**Calculated formation energy and density of states near the Fermi level of crystals that contain lead**

This table collects calculated formation energy and density of states near the Fermi level for 10 crystals that contain lead, obtained with rev-vdW-DF2 in Quantum ESPRESSO 7.5.

| crystal | formation energy (eV/atom) | DOS within 0.2 eV of the Fermi level (states/eV per atom) |
|---|---|---|
| WPbSe2S2 (P3m1) | −0.11 | 0.4 |
| Cu2SnPbS5 (P3m1) | −0.28 | 0.7 |
| CuPbTeS (R3m) | −0.11 | 0.6 |
| GeSnPbTe4 (R3m) | −0.17 | 0.6 |
| HfMoPb2S4 (P-6m2) | −0.93 | 0.5 |
| SiPbN2 (P-6m2) | 0.96 | 0.6 |
| HgPbS2 (Amm2) | −0.28 | 0.3 |
| In2PbTe2S2 (R3m) | −0.18 | 0.6 |
| Pb3C5 (Cm) | 1.30 | 0.2 |
| Ge2SnPbTe5 (P3m1) | −0.16 | 0.5 |

Among these crystals, the formation energy is highest for Pb3C5 (1.30 eV/atom) and lowest for HfMoPb2S4 (−0.93 eV/atom). Sorting by the density of states near the Fermi level gives no clear order in the formation energy.